I run revTPSS calculations in VASP for 11 films that contain oxygen, and the table shows the resulting ionisation energy, band gap and electron affinity. These values use structures that I first relax with PBEsol.

| crystal | crystal structure | film | ionisation energy (eV) | band gap (eV) | electron affinity (eV) |
|---|---|---|---|---|---|
| BaZnSO(100) | Cmcm | 7.8 Å | 4.5 | 2.217 | 2.302 |
| ZrHfO4(001) | – | 7 Å, O at the surface | 5.8 | 3.758 | 2.041 |
| ZnSn2O5(001) | Cmcm | 5.1 Å | 6.0 | 0.255 | 5.757 |
| LiAlO2(001) | P4_12_12 | 11.0 Å | 6.3 | 4.032 | 2.284 |
| Mg2SiSnO6(100) | – | 10 Å, Sn at the surface | 6.4 | 2.511 | 3.844 |
| SiO2(100) | P2_1 | 13.1 Å | 6.5 | 1.967 | 4.542 |
| LiNbO3(11-20) | R3c | 10.3 Å | 6.9 | 3.186 | 3.740 |
| GeO2(001) | rutile | 4.3 Å | 6.9 | 0.786 | 6.150 |
| CaSb2O6(11-20) | P-31m | 7.9 Å | 7.2 | 1.937 | 5.247 |
| YTaO4(010) | P2_1/c | 4.9 Å | 7.6 | 4.540 | 3.090 |
| SiGeO4(110) | C222_1 | 10.0 Å | 8.1 | 3.984 | 4.125 |

As a rule, though not a strict one, a crystal with a larger electron affinity has a smaller band gap. Compare SiGeO4(110) with BaZnSO(100). The electron affinity is 4.125 eV for SiGeO4(110) and 2.302 eV for BaZnSO(100). The band gap is 3.984 eV and 2.217 eV. So SiGeO4(110) has the larger electron affinity and yet the larger band gap.

YTaO4(010) and ZrHfO4(001) break the trend too: YTaO4(010) has the larger electron affinity (3.090 eV against 2.041 eV), yet its band gap of 4.540 eV is larger than the 3.758 eV of ZrHfO4(001). YTaO4(010) has the largest band gap in the table, 4.540 eV, and ZnSn2O5(001) the smallest, 0.255 eV. BaZnSO(100) and LiAlO2(001) have nearly the same electron affinity, 2.302 eV and 2.284 eV, but their band gap differs clearly: 2.217 eV against 4.032 eV.